## Crystals of space group P3m1 compared by density, band gap and lattice parameter a

Here are 6 crystals of space group P3m1 with their density, band gap and lattice parameter a. Every value comes from a B1WC calculation in VASP 6.6.1.

```
crystal  density (g/cm³)  band gap (eV)   a (Å)
ZrZnN2              6.37           3.25  3.2563
TiZnN2              5.66           2.16  3.0404
HgCdTe2             6.94           0.67  4.5814
MgHgTe2             5.93           1.08  4.5735
HfZnN2              9.59           3.40  3.2197
HgZnTe2             7.01           0.93  4.4239
```

The largest band gap belongs to HfZnN2, at 3.40 eV, and the smallest band gap to HgCdTe2, at 0.67 eV. A larger band gap usually comes with a smaller lattice parameter a here, with some exceptions. ZrZnN2 breaks this: its band gap is larger than that of TiZnN2, 3.25 eV against 2.16 eV, yet its lattice parameter a is larger, 3.2563 Å against 3.0404 Å.